Below are 10 crystals with the rock-salt structure with their maximum zone-centre phonon frequency without LO shift, lattice parameter a and elastic constant C11. The values were calculated with SevenNet-l3i5, using SevenNet.

| crystal | max. phonon at Γ, no LO shift (cm⁻¹) | a (Å) | C11 (GPa) |
|---|---|---|---|
| YP | 217.9 | 5.678 | 181 |
| YSb | 121.2 | 6.214 | 145 |
| HfC | 314.0 | 4.651 | 502 |
| YN | 228.7 | 4.921 | 285 |
| ThSe | 173.0 | 5.946 | 225 |
| ZrSi | 359.1 | 5.419 | 291 |
| ZrC | 295.4 | 4.724 | 458 |
| ThTe | 144.3 | 6.320 | 180 |
| LaN | 131.7 | 5.307 | 162 |
| YAs | 156.5 | 5.838 | 161 |

There is a tendency for the maximum zone-centre phonon frequency without LO shift to be higher in crystals whose elastic constant C11 is higher. HfC and ZrSi go against this. The elastic constant C11 of HfC is higher (502 GPa against 291 GPa), but its maximum zone-centre phonon frequency without LO shift is lower (314.0 cm⁻¹ against 359.1 cm⁻¹). The maximum zone-centre phonon frequency without LO shift is highest for ZrSi (359.1 cm⁻¹) and lowest for YSb (121.2 cm⁻¹).